Calculated maximum gap near the Fermi level, maximum shift of a host atom and outward shift of the neighbours for point defects in crystals that contain gallium

We ran r2SCAN calculations in the unnamed code for 17 point defects in crystals that contain gallium. The table shows the resulting maximum gap near the Fermi level, maximum shift of a host atom and outward shift of the neighbours.

```json
[
  {"crystal": "Ga4PN3", "crystal structure": "P-43m", "defect": "N-on-P antisite, cell of 64 atoms", "max. gap near the Fermi level (eV)": 0.30, "max. shift of a host atom (Å)": 0.24, "mean outward shift of neighbours (Å)": -0.24},
  {"crystal": "AlGa3P2N2", "crystal structure": "Cm", "defect": "Al vacancy, cell of 31 atoms", "max. gap near the Fermi level (eV)": 0.35, "max. shift of a host atom (Å)": 0.55, "mean outward shift of neighbours (Å)": 0.26},
  {"crystal": "Ga3InAs4", "crystal structure": "Amm2", "defect": "As vacancy (next to 4 Ga), cell of 31 atoms", "max. gap near the Fermi level (eV)": 0.35, "max. shift of a host atom (Å)": 0.49, "mean outward shift of neighbours (Å)": 0.00},
  {"crystal": "Ga3In4AsP6", "crystal structure": "Cm", "defect": "P-on-In antisite (site 3 of 4), cell of 28 atoms", "max. gap near the Fermi level (eV)": 0.43, "max. shift of a host atom (Å)": 0.29, "mean outward shift of neighbours (Å)": -0.11},
  {"crystal": "Al3Ga3SbAs5", "crystal structure": "P3m1", "defect": "As-on-Sb antisite, cell of 48 atoms", "max. gap near the Fermi level (eV)": 0.54, "max. shift of a host atom (Å)": 0.14, "mean outward shift of neighbours (Å)": -0.12},
  {"crystal": "YScGaN3", "crystal structure": "P3m1", "defect": "Y-on-Ga antisite, cell of 24 atoms", "max. gap near the Fermi level (eV)": 0.82, "max. shift of a host atom (Å)": 0.10, "mean outward shift of neighbours (Å)": 0.09},
  {"crystal": "GaInCu2O4", "crystal structure": "Pmma", "defect": "Cu vacancy (site 2 of 2), cell of 31 atoms", "max. gap near the Fermi level (eV)": 0.93, "max. shift of a host atom (Å)": 0.07, "mean outward shift of neighbours (Å)": 0.07},
  {"crystal": "Al3Ga2InN6", "crystal structure": "Pm", "defect": "N-on-Al antisite (site 3 of 3), cell of 24 atoms", "max. gap near the Fermi level (eV)": 1.16, "max. shift of a host atom (Å)": 0.26, "mean outward shift of neighbours (Å)": 0.12},
  {"crystal": "GaCuO2", "crystal structure": "R-3m", "defect": "Cu vacancy, cell of 27 atoms", "max. gap near the Fermi level (eV)": 1.74, "max. shift of a host atom (Å)": 0.06, "mean outward shift of neighbours (Å)": 0.03},
  {"crystal": "Ga2O3", "crystal structure": "C2/m", "defect": "Ga vacancy (4-fold site), cell of 29 atoms", "max. gap near the Fermi level (eV)": 1.78, "max. shift of a host atom (Å)": 0.15, "mean outward shift of neighbours (Å)": 0.06},
  {"crystal": "GaInSe2", "crystal structure": "–", "defect": "In-on-Ga antisite, sheet, cell of 48 atoms", "max. gap near the Fermi level (eV)": 1.99, "max. shift of a host atom (Å)": 0.21, "mean outward shift of neighbours (Å)": 0.16},
  {"crystal": "Al2Ga3InN6", "crystal structure": "Cm", "defect": "Al-on-Ga antisite (site 1 of 3), cell of 36 atoms", "max. gap near the Fermi level (eV)": 2.35, "max. shift of a host atom (Å)": 0.06, "mean outward shift of neighbours (Å)": -0.05},
  {"crystal": "Ga3AlN4", "crystal structure": "C2/m", "defect": "Al vacancy, cell of 31 atoms", "max. gap near the Fermi level (eV)": 2.36, "max. shift of a host atom (Å)": 0.18, "mean outward shift of neighbours (Å)": 0.17},
  {"crystal": "Al2GaInN4", "crystal structure": "P-42m", "defect": "Al-on-In antisite, cell of 32 atoms", "max. gap near the Fermi level (eV)": 2.50, "max. shift of a host atom (Å)": 0.20, "mean outward shift of neighbours (Å)": -0.20},
  {"crystal": "LuGaIn2O6", "crystal structure": "R3", "defect": "In-on-Ga antisite, cell of 40 atoms", "max. gap near the Fermi level (eV)": 2.72, "max. shift of a host atom (Å)": 0.15, "mean outward shift of neighbours (Å)": 0.12},
  {"crystal": "AlGa2InO6", "crystal structure": "R3", "defect": "In-on-Al antisite, cell of 40 atoms", "max. gap near the Fermi level (eV)": 3.34, "max. shift of a host atom (Å)": 0.23, "mean outward shift of neighbours (Å)": 0.17},
  {"crystal": "GaBO3", "crystal structure": "R-3c", "defect": "Ga-on-B antisite, cell of 40 atoms", "max. gap near the Fermi level (eV)": 4.72, "max. shift of a host atom (Å)": 0.27, "mean outward shift of neighbours (Å)": 0.27}
]
```

3 crystals in the table contain phosphorus. Their mean maximum shift of a host atom is 0.36 Å, compared with 0.18 Å for the remaining ones. The outward shift of the neighbours does not follow the maximum shift of a host atom in any obvious way.